For 12 crystals that contain lead, the band gap on the k-point mesh, volume per atom and net spin moment per atom were calculated with PBE+U using VASP, and the results are gathered in the following table. A gap below 0.1 eV counts as zero.

```
crystal               gap on the k-point mesh (eV)  volume per atom (Å³)  net moment per atom (μB)
NiPbO3 (R3c)                                  0.38                  12.3                      0.00
V6PbO15 (Cm)                                  0.26                  13.0                      0.09
NiWPb2O6 (Fm-3m)                              3.11                  13.1                      0.00
HfCr4Pb5O15 (Cmm2)                            0.56                  13.1                      0.00
MgV2Pb3O9 (Cm)                                2.36                  15.5                      0.00
Fe4PbO7 (C2/c)                                2.79                  15.5                      0.00
Gd3Ni6Pb2 (Im-3m)                             0.00                  18.2                      2.01
Gd2Ir3Pb5 (Cmc2_1)                            0.00                  23.7                      1.43
Gd2Ag2Pb (P4/mbm)                             0.00                  25.6                      2.95
Eu2ZnGa6Pb4 (I4/mmm)                          0.00                  26.2                      1.09
Eu5Ge5Pb (P-6m2)                              0.00                  27.9                      3.23
Eu5CuPb3 (P6_3/mcm)                           0.00                  34.2                      4.00
```

As a rough tendency, rather than a strict rule, the band gap on the k-point mesh is smaller for those crystals whose net spin moment per atom is larger.